Crystals with the cubic perovskite structure: Debye temperature, band gap, elastic constant C12 and volume per atom

In the following table, 15 crystals with the cubic perovskite structure are compared by their Debye temperature, band gap, elastic constant C12 and volume per atom. These values come from calculations with r2SCAN in VASP.

```
crystal	elastic Debye temperature (K)	band gap (eV)	C12 (GPa)	volume per atom (Å³)
GeSiO3	814.6	2.8	190.17	9.162
CaGeO3	781.8	1.6	127.00	10.454
CsNbO3	594.2	1.7	98.00	14.017
YCuO3	590.3	0.0	117.14	10.538
LaGaO3	589.6	3.9	131.51	11.704
BaZrO3	544.7	3.7	85.71	14.964
CsSbO3	518.8	0.0	70.42	14.141
BaRuO3	506.8	0.0	108.88	13.049
SrWO3	452.5	0.0	111.81	12.709
PbZrO3	446.7	2.8	92.24	14.325
KFeF3	444.1	0.0	49.25	13.671
MgAgF3	427.6	2.6	56.36	11.879
RbCaF3	375.2	7.4	21.49	17.736
CsCdBr3	178.3	1.4	17.76	34.109
CsHgCl3	176.2	0.0	23.54	30.290
```

There is a general tendency for the elastic constant C12 and the Debye temperature to rise together, so a higher elastic constant C12 usually comes with a higher Debye temperature. SrWO3 departs from this tendency: its elastic constant C12 is higher than that of BaZrO3 (111.81 GPa against 85.71 GPa), yet its Debye temperature is lower (452.5 K against 544.7 K). Another case that does not fit is the comparison of LaGaO3 with CsNbO3. Here LaGaO3 reaches a higher elastic constant C12 of 131.51 GPa, compared with 98.00 GPa for CsNbO3, and yet its Debye temperature of 589.6 K is lower than the 594.2 K of CsNbO3. For the crystals that contain oxygen, 10 in total, the mean Debye temperature is 584.0 K. For the rest it is 320.3 K.